Crystals that contain oxygen: density and mean nearest-neighbour distance

None of the values below were measured. The density and mean nearest-neighbour distance of these 11 crystals that contain oxygen were calculated with MACE-MPA-0 in MACE 0.3.16.

```
crystal,density (g/cm³),mean nearest-neighbour distance (Å)
Te2SO9 (Cmmm),4.4,1.79
MnAsPO6 (P312),4.6,1.80
HfTiO4 (P-3m1),2.9,1.87
TiSnO3 (I4/m),4.8,1.91
NbFeO4 (P2/c),5.2,1.96
TaVO4 (P2_1),7.7,2.03
Sr3TiMoO7 (I4mm),5.2,2.14
La2YScO6 (Pm),5.0,2.16
LaHfNO2 (I2_12_12_1),8.6,2.18
Ba3ZrTiSnO9 (Amm2),6.3,2.21
KSrNbBiO6 (F-43m),5.7,2.23
```

Looking at density alone, LaHfNO2 leads with 8.6 g/cm³, and HfTiO4 trails with 2.9 g/cm³. Where the density is higher, the mean nearest-neighbour distance is mostly larger too. The tendency has exceptions, among them TaVO4 and La2YScO6. Although the density of TaVO4 is higher, at 7.7 g/cm³ against 5.0 g/cm³, its mean nearest-neighbour distance is smaller: 2.03 Å against 2.16 Å. LaHfNO2 and KSrNbBiO6 break the pattern too: LaHfNO2 has the higher density of the two (8.6 g/cm³ against 5.7 g/cm³), yet its mean nearest-neighbour distance of 2.18 Å is smaller than the 2.23 Å of KSrNbBiO6.